# Point defects in crystals that contain arsenic compared by change in volume per atom and distance to the site's neighbours

We calculated the change in volume per atom and distance to the site's neighbours of 13 point defects in crystals that contain arsenic with LDA. The calculations used SIESTA 5.4.2. The table gives the results.

```
crystal,crystal structure,defect,change in volume (%),mean distance to neighbours (Å)
Na2MgZnAs2,P-4m2,"Al-doped, −2% biaxial strain in the (001) plane, cell of 24 atoms",0.9,2.7721
AlIn2SbAs2,P3m1,"Mg-doped, cell of 24 atoms",0.8,2.6976
Ga3In4AsP6,Cm,12.5% Pb,1.7,2.6751
Al3InAs4,P-43m,"Sn-doped, cell of 32 atoms",1.7,2.6189
SrAgAs,P6_3/mmc,25% Cd,1.8,2.6089
Ga5As4P,R3m,6.25% Bi,1.7,2.6049
Al2GaInSb2As2,Pm,"25% S, +1.2% biaxial strain in the (001) plane",-1.2,2.5991
AlNi2As,Pmn2_1,"25% Zn, −0.8% biaxial strain in the (001) plane",-0.8,2.5238
AlGa2In3As6,P-4m2,"Ge-doped, cell of 24 atoms",0.1,2.5169
Al3SbAsP,P3m1,3.7% Si,-0.4,2.4751
InAs,zinc blende,"Mo-doped, cell of 32 atoms",-1.1,2.4250
Al5GaAs2P4,P3m1,20% Zn,-0.9,2.4095
GaTlAsP,Pmm2,"12.5% C, −0.75% biaxial strain in the (001) plane",-1.7,2.1402
```

For distance to the site's neighbours, Al-doped Na2MgZnAs2 stands at the top with 2.7721 Å. GaTlAsP with 12.5% C stands at the bottom with 2.1402 Å. A trend links the two properties. When the distance to the site's neighbours is larger, the change in volume per atom is usually larger as well.

Compare Al-doped Na2MgZnAs2 with SrAgAs with 25% Cd. The distance to the site's neighbours of Al-doped Na2MgZnAs2 is larger, at 2.7721 Å against 2.6089 Å. But its change in volume per atom is smaller, at 0.9 % against 1.8 %. With similar distances to the site's neighbours of 2.6049 Å and 2.5991 Å, Ga5As4P with 6.25% Bi and Al2GaInSb2As2 with 25% S still differ in change in volume per atom, at 1.7 % and -1.2 %.